Here we compare 11 crystals of three elements by their densities of states near the Fermi level. The values are not measured but calculated, with r2SCAN in VASP 6.6.1. All structures had first been relaxed with PBE, and the calculations were then done on them. The mean atomic mass is not a result of the calculations. It follows directly from the chemical formula.

```
crystal           mean atomic mass (u)  DOS within 0.2 eV of the Fermi level (states/eV per atom)
TiNiSi2 (Pmn2_1)                    41                                                      0.340
La2CdPb (Amm2)                     149                                                      1.204
Ta4WC5 (I4/m)                       97                                                      0.331
NaZrS2 (R3m)                        45                                                      0.400
LaAl3Au (I4mm)                      83                                                      0.238
In4CuAg (I422)                     105                                                      0.393
CdPbH4 (P4/mmm)                     54                                                      0.079
TiWSi4 (F222)                       57                                                      0.288
Mn6AlSi (Pm-3)                      48                                                      1.064
Ti3CN2 (P-3m1)                      31                                                      0.379
AgSnF6 (P-1)                        43                                                      0.595
```

Of all the crystals listed, La2CdPb has the highest density of states near the Fermi level (1.204 states/eV per atom) and CdPbH4 the lowest (0.079 states/eV per atom). In this table, mean atomic mass and density of states near the Fermi level show no clear relation to each other.